The following table contains birefringence, refractive index, minimum direct gap and effective electron mass for 9 crystals that contain bromine. The values were calculated with the unnamed code at the r2SCAN level.

| crystal | birefringence, extraordinary less ordinary index | long-wavelength refractive index | minimum direct gap (eV) | electron mass (mₑ) |
|---|---|---|---|---|
| CsCaBr3 (P6_3/mmc) | 0.0192 | 1.666 | 4.814 | 0.7 |
| Ca2AuBrO2 (R-3m) | −0.0390 | 2.008 | 3.253 | 0.6 |
| RbBr (rock salt) | 0.0000 | 1.551 | 4.888 | 0.4 |
| CsCdBr3 (P6_3/mmc) | 0.0541 | 1.784 | 3.593 | 0.4 |
| Cs3Bi2Br9 (P-3m1) | −0.0031 | 1.923 | 2.884 | 0.4 |
| KBrO3 (R3m) | −0.1325 | 1.661 | 4.201 | 0.7 |
| AcBr3 (P6_3/m) | 0.0717 | 1.919 | 4.623 | 0.8 |
| Rb2IBrO6 (R3m) | −0.1312 | 1.723 | 3.813 | 0.6 |
| CsMgBr3 (P6_3/mmc) | 0.0181 | 1.708 | 4.939 | 0.3 |

Crystals with a larger minimum direct gap tend to have a lower refractive index. An exception is formed by AcBr3 and Rb2IBrO6: the minimum direct gap of AcBr3 (4.623 eV) is larger than that of Rb2IBrO6 (3.813 eV), yet its refractive index (1.919) is higher than that of Rb2IBrO6 (1.723). Of all entries, the refractive index is highest for Ca2AuBrO2 (2.008) and lowest for RbBr (1.551).